# A table of crystals that contain molybdenum with their mean nearest-neighbour distance and density

Calculations with r2SCAN+SOC in the unnamed plane-wave code supply the mean nearest-neighbour distance and density of 9 crystals that contain molybdenum, and these values make up the table below. The mean atomic mass requires no calculation of the kind described above, since it is fixed by the formula.

| crystal | structure | mean atomic mass (u) | mean nearest-neighbour distance (Å) | density (g/cm³) |
|---|---|---|---|---|
| MoPbO4 | I4_1/a | 61.2 | 1.92 | 6.80 |
| Ti2CuMo | P4/mmm | 63.8 | 2.69 | 7.03 |
| VAlMoGe3 | Cm | 65.3 | 2.64 | 7.35 |
| WMoSi4 | P4/mmm | 65.4 | 2.59 | 8.11 |
| TaMo3N4 | P-3m1 | 65.6 | 2.17 | 10.71 |
| W3Mo2C5 | P-6m2 | 80.3 | 2.20 | 12.85 |
| Nb5Mo3 | P4/mmm | 94.0 | 2.77 | 9.18 |
| InMo3 | P4/mmm | 100.7 | 2.75 | 9.83 |
| IrMo3 | Pm-3n | 120.0 | 2.56 | 13.00 |

In most cases, the crystals whose mean atomic mass is higher are also those whose density is higher. One exception is Nb5Mo3. Its mean atomic mass of 94.0 u exceeds the 65.6 u of TaMo3N4, while its density, at 9.18 g/cm³, is lower than that of TaMo3N4, at 10.71 g/cm³. Density is the mean atomic mass divided by the volume per atom. For Nb5Mo3 the mean atomic mass is larger than for TaMo3N4, but the volume per atom is also larger, 17.01 Å³ against 10.17 Å³, and by enough to make Nb5Mo3 the less dense crystal. The density ranges from 6.80 g/cm³ for MoPbO4 to 13.00 g/cm³ for IrMo3. The mean atomic mass hardly distinguishes WMoSi4 (65.4 u) from TaMo3N4 (65.6 u). The density, however, does: 8.11 g/cm³ for WMoSi4, 10.71 g/cm³ for TaMo3N4.